The table lists the density of states near the Fermi level and net spin moment per atom of 8 crystals of three elements, calculated with PBE in SIESTA. The calculations start from structures that had already been relaxed with PBEsol.

<table>
<tr><th>crystal</th><th>DOS within 0.2 eV of the Fermi level (states/eV per atom)</th><th>net moment per atom (μB)</th></tr>
<tr><td>MnBiO3 (P4mm)</td><td>0.16</td><td>0.788</td></tr>
<tr><td>TiBO3 (R-3c)</td><td>0.62</td><td>0.200</td></tr>
<tr><td>RuWO5 (I4mm)</td><td>0.72</td><td>0.006</td></tr>
<tr><td>Fe3CoNi2 (P3m1)</td><td>0.81</td><td>1.812</td></tr>
<tr><td>Fe2Co3Pt (Cmmm)</td><td>0.82</td><td>1.843</td></tr>
<tr><td>MnW2Si (Heusler)</td><td>0.96</td><td>0.386</td></tr>
<tr><td>CoCuPt (P6_3/mmc)</td><td>1.22</td><td>0.706</td></tr>
<tr><td>Ni2PdPt2 (Imm2)</td><td>1.51</td><td>0.510</td></tr>
</table>

- The highest density of states near the Fermi level belongs to Ni2PdPt2 with 1.51 states/eV per atom, the lowest density of states near the Fermi level to MnBiO3 with 0.16 states/eV per atom.
- The table shows no clear relation between density of states near the Fermi level and net spin moment per atom.
- Averaged over the 3 crystals that contain oxygen, the density of states near the Fermi level is 0.50 states/eV per atom. For the remaining crystals it is 1.06 states/eV per atom.